# Computed mean nearest-neighbour distance, density of states near the Fermi level, density and formation energy for crystals that contain rhenium

The table lists the mean nearest-neighbour distance, density of states near the Fermi level, density and formation energy of 9 crystals that contain rhenium, calculated with PBE in VASP.

\begin{tabular}{lrrrrr}
\hline
crystal & structure & mean nearest-neighbour distance (Å) & DOS within 0.2 eV of the Fermi level (states/eV per atom) & density (g/cm³) & formation energy (eV/atom) \\
\hline
Re5As4 & I4/m & 2.519 & 0.7 & 13.3 & 0.12 \\
BaReBi2 & I-4m2 & 3.067 & 0.8 & 10.0 & 0.10 \\
NbRe2 & I4/mmm & 2.745 & 0.8 & 16.2 & -0.03 \\
FeReB8 & C2/m & 1.792 & 0.2 & 6.9 & -0.08 \\
Sr2MnReSb4 & I-4m2 & 2.957 & 0.5 & 7.0 & -0.32 \\
TiReB & Fmmm & 2.347 & 0.4 & 11.5 & -0.60 \\
ZnRePb2O6 & Fm-3m & 2.134 & 0.4 & 9.6 & -1.29 \\
BaReO3 & P6\_3/mmc & 2.209 & 0.5 & 7.9 & -1.89 \\
Sr2MgReO6 & Fm-3m & 2.123 & 0.4 & 6.3 & -2.46 \\
\hline
\end{tabular}

The mean nearest-neighbour distance ranges from 1.792 Å for FeReB8 to 3.067 Å for BaReBi2. A larger mean nearest-neighbour distance is, for most entries, accompanied by a higher density of states near the Fermi level. This does not apply to every pair. Sr2MnReSb4 has a larger mean nearest-neighbour distance than Re5As4 (2.957 Å and 2.519 Å) and nevertheless a lower density of states near the Fermi level (0.5 states/eV per atom and 0.7 states/eV per atom).